The table lists the calculated bulk modulus and lattice parameter a of 15 crystals with the rock-salt structure, obtained with PET-OMAD-S in UPET.

| crystal | bulk modulus (GPa) | a (Å) |
|---|---|---|
| TaN | 373.6 | 4.3744 |
| VC | 283.6 | 4.1165 |
| BeO | 203.7 | 3.6212 |
| TaAs | 164.7 | 5.2151 |
| InC | 152.7 | 4.7745 |
| ZrS | 135.5 | 5.1645 |
| SnP | 78.0 | 5.5107 |
| BaO | 72.6 | 5.5102 |
| CdSe | 66.1 | 5.6305 |
| SnS | 62.0 | 5.7392 |
| AlSb | 58.6 | 5.6900 |
| YBi | 58.0 | 6.2359 |
| AgBr | 50.7 | 5.6761 |
| SnPb | 47.2 | 6.2306 |
| RbF | 28.6 | 5.6122 |

Of the crystals listed, YBi has the largest lattice parameter a (6.2359 Å) and BeO the smallest lattice parameter a (3.6212 Å). In most cases the lattice parameter a is smaller where the bulk modulus is higher. Although the bulk modulus of SnS is higher than that of RbF (62.0 GPa against 28.6 GPa), its lattice parameter a is larger (5.7392 Å against 5.6122 Å). Averaged over the 3 crystals that contain tin, the lattice parameter a is 5.8268 Å, compared with 5.1351 Å for the rest.